## Maximum gap near the Fermi level and distance to the site's neighbours for a set of point defects in crystals that contain nitrogen

This table holds the maximum gap near the Fermi level and distance to the site's neighbours that I calculated for 7 point defects in crystals that contain nitrogen. The calculations were done with PBEsol in GPAW 26.7.0.

```
crystal    crystal structure                     defect  max. gap near the Fermi level (eV)  mean distance to neighbours (Å)
Ca3BiN                 Pm-3m                   14.3% Sn                               0.277                             3.40
Ge3N4                 P6_3/m                    12.5% S                               0.364                             2.29
SiGe5N8                  I-4  S-doped, cell of 28 atoms                               1.160                             2.27
Si5GeN8                  I-4  S-doped, cell of 28 atoms                               1.579                             2.20
HfSi4GeN8              F-43m                    6.25% O                               2.870                             1.97
SiGeN2O                   Cm                   16.7% Al                               3.186                             1.82
AlN                 wurtzite                    4.17% C                               3.345                             1.96
```

I find the largest distance to the site's neighbours for Ca3BiN with 14.3% Sn (3.40 Å) and the smallest for SiGeN2O with 16.7% Al (1.82 Å). On the whole, a larger distance to the site's neighbours goes with a smaller maximum gap near the Fermi level in this table. AlN with 4.17% C and SiGeN2O with 16.7% Al are an exception. AlN with 4.17% C has the larger distance to the site's neighbours (1.96 Å against 1.82 Å). Yet its maximum gap near the Fermi level is larger, at 3.345 eV against 3.186 eV. For the 4 crystals that contain silicon, the distance to the site's neighbours averages 2.06 Å. For all other crystals in the table it averages 2.55 Å.